Crystals of space group Immm that contain nitrogen: lattice parameter a, lattice parameter b and formation energy

The table lists lattice parameter a, lattice parameter b and formation energy for 6 crystals of space group Immm that contain nitrogen. All values were calculated with AM05 in SIESTA 5.4.2.

| crystal | a (Å) | b (Å) | formation energy (eV/atom) |
|---|---|---|---|
| Ti2MoN3 | 2.962 | 4.23 | -1.56 |
| Ti2WN3 | 2.969 | 4.23 | -1.49 |
| ZrTi2V2N5 | 3.001 | 4.27 | -1.70 |
| Ti2NbN3 | 3.009 | 4.27 | -1.84 |
| Ti2TaN3 | 3.014 | 4.27 | -1.83 |
| ZrTi2Ta2N5 | 3.074 | 4.36 | -1.72 |

A tendency is seen: as the lattice parameter a rises, the lattice parameter b mostly rises with it. The lattice parameter a ranges from 2.962 Å for Ti2MoN3 to 3.074 Å for ZrTi2Ta2N5.